### Calculated mean nearest-neighbour distance, electron affinity, ionisation energy and energy above the bulk of single layers

Listed here are the mean nearest-neighbour distance, electron affinity, ionisation energy and energy above the bulk of 10 single layers, each value calculated with r2SCAN+D3(BJ) in VASP.

```
crystal    mean nearest-neighbour distance (Å)  electron affinity (eV)  ionisation energy (eV)  energy above the bulk (J/m²)
Hf4TiSe10                                2.629                    5.33                    5.77                          0.35
BiSb5Te9                                 3.025                    4.21                    5.14                          0.32
As2Te3                                   2.698                    4.14                    4.82                          0.41
Pd3P2S8                                  2.098                    4.62                    6.73                          0.41
ZrS3                                     2.333                    4.78                    6.28                          0.36
PtSeS                                    2.424                    4.45                    6.17                          0.41
TiZnAs2S8                                2.198                    5.51                    6.21                          0.28
As2Se3                                   2.470                    4.34                    5.22                          0.40
WSe2                                     2.532                    3.62                    5.31                          0.46
As2S3                                    2.264                    3.57                    6.14                          0.29
```

The ionisation energy of Pd3P2S8, 6.73 eV, is the highest in the table, and that of As2Te3, 4.82 eV, is the lowest. In most pairs of crystals, the one with the larger mean nearest-neighbour distance has the lower ionisation energy. The tendency does not hold for Hf4TiSe10 and As2Se3. The mean nearest-neighbour distance of Hf4TiSe10 is larger (2.629 Å against 2.470 Å), but its ionisation energy (5.77 eV) is higher than that of As2Se3 (5.22 eV). Averaged over the 5 crystals that contain sulfur, the ionisation energy is 6.31 eV. For the rest it is 5.25 eV.